# Elemental crystals: Fermi velocity and density of states near the Fermi level

For 13 elemental crystals, Fermi velocity and density of states near the Fermi level were calculated with PBE using PySCF. The results are listed below. Crystal structures were relaxed beforehand with PBEsol.

| crystal | structure | mean Fermi velocity (×10⁵ m/s) | DOS within 0.2 eV of the Fermi level (states/eV per atom) |
|---|---|---|---|
| Ti | P6/mmm | 2.3 | 0.969 |
| Pd | fcc | 2.9 | 2.100 |
| Au | I4/mmm | 14.1 | 0.276 |
| Te | Pm-3m | 15.6 | 0.564 |
| Al | I4_1/amd | 13.9 | 0.487 |
| Sn | I4_1/amd | 13.2 | 0.455 |
| Ta | bcc | 6.1 | 1.302 |
| Ag | P6_3/mmc | 13.9 | 0.267 |
| Y | hcp | 2.9 | 1.892 |
| Pr | fcc | 1.2 | 6.709 |
| K | bcc | 8.4 | 0.726 |
| Ca | P6_3/mmc | 3.0 | 1.256 |
| In | I4/mmm | 15.3 | 0.449 |

The table shows a tendency for Fermi velocity to be lower where density of states near the Fermi level is higher. Compare Te and Ag: Te has the higher density of states near the Fermi level (0.564 states/eV per atom, 0.267 states/eV per atom), yet its Fermi velocity of 15.6 ×10⁵ m/s is higher than that of Ag, 13.9 ×10⁵ m/s. Ta and Ti also break the tendency. Ta has the higher density of states near the Fermi level of the two, 1.302 states/eV per atom against 0.969 states/eV per atom, but its Fermi velocity of 6.1 ×10⁵ m/s is higher than the 2.3 ×10⁵ m/s of Ti. Values of Fermi velocity range from 1.2 ×10⁵ m/s for Pr to 15.6 ×10⁵ m/s for Te.